### Comparison of effective hole mass, minimum direct gap and formation energy across crystals of four elements

For 8 crystals of four elements, we calculated the effective hole mass, minimum direct gap and formation energy with PBE in VASP 6.6.1, and the results are collected below.

```
crystal               hole mass (mₑ)  minimum direct gap (eV)  formation energy (eV/atom)
KScZr2O6 (Amm2)                1.869                      3.7                      -3.056
Li3AgBrCl3 (I4mm)              1.387                      3.2                      -1.425
Na3YMgSe4 (P-43m)              1.278                      2.3                      -1.126
Cs2Cd2Br3Cl3 (P-6m2)           1.030                      3.1                      -1.437
HfSnPb2O6 (I4/m)               1.015                      2.5                      -1.995
Sc3Al2InN6 (P3m1)              0.638                      1.7                      -1.195
TaPb2BiS6 (C2/m)               0.426                      0.7                      -0.528
Al5In2As5P2 (R3m)              0.203                      0.8                      -0.416
```

KScZr2O6 has the largest effective hole mass in the table, at 1.869 mₑ, while Al5In2As5P2 has the smallest effective hole mass, at 0.203 mₑ. A larger effective hole mass tends to go with a larger minimum direct gap, although not in every case. Comparing Na3YMgSe4 and Cs2Cd2Br3Cl3 shows an exception. The effective hole mass is larger for Na3YMgSe4 (1.278 mₑ) than for Cs2Cd2Br3Cl3 (1.030 mₑ). The minimum direct gap, however, is smaller for Na3YMgSe4 (2.3 eV) than for Cs2Cd2Br3Cl3 (3.1 eV).